This table covers 12 point defects in crystals that contain gallium. For each one it gives the defect formation energy and maximum shift of a host atom. We calculated these with PET-OMat-S, using UPET.

| crystal | crystal structure | defect | defect formation energy (eV) | max. shift of a host atom (Å) |
|---|---|---|---|---|
| Al5GaN6 | R3 | Ga-on-Al antisite (site 3 of 3), cell of 48 atoms | 1.94 | 0.1 |
| GaIn3N4 | P-43m | In-on-Ga antisite, cell of 32 atoms | 0.97 | 0.2 |
| GaIn6P7 | R3m | P vacancy (site 2 of 7), cell of 41 atoms | 2.08 | 0.2 |
| Al2GaSbAs2 | P3m1 | Sb-on-Ga antisite, cell of 24 atoms | 1.74 | 0.2 |
| GaAl3N4 | P-43m | H interstitial, cell of 33 atoms | 1.66 | 0.1 |
| GaIn2Sb3 | Imm2 | Sb interstitial, cell of 31 atoms | 2.05 | 1.5 |
| GaBO3 | R-3c | B-on-Ga antisite, cell of 40 atoms | 1.28 | 0.2 |
| Al2GaAs3 | P3m1 | Al interstitial, cell of 37 atoms | 2.61 | 0.1 |
| Ga3InSb4 | Amm2 | Ga interstitial, cell of 33 atoms | 1.07 | 0.2 |
| Al2Ga4SbP5 | Cm | Sb-on-Ga antisite (site 2 of 4), cell of 24 atoms | 2.54 | 0.4 |
| GaGeTe | – | Te vacancy, sheet, cell of 23 atoms | 2.40 | 0.5 |
| GaN | wurtzite | H interstitial, +2% biaxial strain in the (0001) plane, cell of 37 atoms | 1.45 | 0.7 |

The Al interstitial in Al2GaAs3 has the highest defect formation energy in the table, at 2.61 eV. The In-on-Ga antisite in GaIn3N4 has the lowest defect formation energy, at 0.97 eV. Looking at the defect formation energy and the maximum shift of a host atom together, we find no clear relation between them. Of the crystals in the table, 5 contain aluminium. On average, their defect formation energy is 2.10 eV. For the remaining ones it is 1.61 eV.

Each defect is neutral. Its energy is for atoms taken from or given to the pure elements.